Calculated values for crystals that contain tin: density of states near the Fermi level and mean nearest-neighbour distance

For 13 crystals that contain tin, the density of states near the Fermi level and mean nearest-neighbour distance were computed with the unnamed plane-wave code using PBE. The values are collected in the table below.

| crystal | structure | DOS within 0.2 eV of the Fermi level (states/eV per atom) | mean nearest-neighbour distance (Å) |
|---|---|---|---|
| CdSn4Te4Se | I4mm | 0.11 | 3.08 |
| Si2GeSnC2 | P3m1 | 0.13 | 2.00 |
| Si3Sn | C2/m | 0.20 | 2.44 |
| SnGeSiC | P3m1 | 0.21 | 2.20 |
| Ag5AuSn2 | Pmm2 | 0.30 | 2.97 |
| SiSn | I-4m2 | 0.42 | 2.79 |
| ZnFeSn8 | C222 | 0.53 | 2.72 |
| Ni3Ag3Sn2 | P-4m2 | 0.57 | 2.71 |
| TaVSnC | Pmm2 | 0.57 | 2.19 |
| CoSnPF | P4/mmm | 0.64 | 2.28 |
| MgCu2SnS4 | P-3m1 | 0.65 | 2.25 |
| LaNi2SnPb | I4mm | 0.82 | 2.71 |
| Mn5FeSn2 | Amm2 | 0.84 | 2.52 |

Across these crystals, density of states near the Fermi level and mean nearest-neighbour distance appear to vary independently of one another. A mean density of states near the Fermi level of 0.24 states/eV per atom holds for the 4 crystals that contain silicon, and one of 0.56 states/eV per atom for all other entries. Between SnGeSiC and TaVSnC, the mean nearest-neighbour distance hardly differs (2.20 Å compared with 2.19 Å), while the density of states near the Fermi level differs markedly (0.21 states/eV per atom compared with 0.57 states/eV per atom).